## Calculated formation energy, density and mean nearest-neighbour distance of crystals that contain antimony

For 16 crystals that contain antimony, we calculated formation energy, density and mean nearest-neighbour distance with PET-OMat-S, using UPET. The results are given in the following table. The mean atomic mass requires no calculation of the crystal. It is obtained from the formula alone.

| crystal | structure | formation energy (eV/atom) | mean atomic mass (u) | density (g/cm³) | mean nearest-neighbour distance (Å) |
|---|---|---|---|---|---|
| Pt6SbAs | I4mm | -0.111 | 170.90 | 16.9 | 2.7209 |
| La4Sb3 | I-43d | -1.137 | 131.56 | 6.7 | 3.2342 |
| LaSbTe | P4/nmm | -1.288 | 129.42 | 6.8 | 3.2123 |
| Ba3Cd2Sb4 | C2/m | -0.766 | 124.87 | 5.7 | 3.1402 |
| LaGaSb2 | C222_1 | -0.695 | 113.04 | 6.7 | 2.9593 |
| LaScSb4 | Amm2 | -0.665 | 111.82 | 6.8 | 3.1357 |
| In4Sb3P | P3m1 | -0.101 | 106.94 | 5.2 | 2.7617 |
| Ba4Pd8Sb4PN3 | I4mm | -0.292 | 98.04 | 7.4 | 2.5342 |
| AlGa2InSb4 | Pc | -0.123 | 96.04 | 5.0 | 2.7138 |
| SrCuSb | half-Heusler | -0.534 | 90.98 | 5.8 | 2.9449 |
| Cu2AgSb | F-43m | 0.221 | 89.18 | 8.8 | 2.8014 |
| CuSbSe2 | P3m1 | -0.024 | 85.81 | 5.4 | 2.5162 |
| MgGeSb2 | Pna2_1 | -0.057 | 85.11 | 4.3 | 2.7176 |
| Ga4In2SbAs5 | P3m1 | -0.221 | 83.74 | 5.2 | 2.5590 |
| AlSbAs2 | Pmn2_1 | -0.147 | 74.65 | 4.2 | 2.5289 |
| AlSbAsP | P3m1 | -0.098 | 63.66 | 3.7 | 2.5161 |

When the crystals are compared pairwise, the one with the higher formation energy mostly has the smaller mean nearest-neighbour distance. Against this trend, Cu2AgSb has a higher formation energy than AlSbAs2 (0.221 eV/atom versus -0.147 eV/atom), and still the mean nearest-neighbour distance of Cu2AgSb is larger: 2.8014 Å against 2.5289 Å. Of all entries, LaSbTe shows the lowest formation energy, -1.288 eV/atom, and Cu2AgSb the highest, 0.221 eV/atom.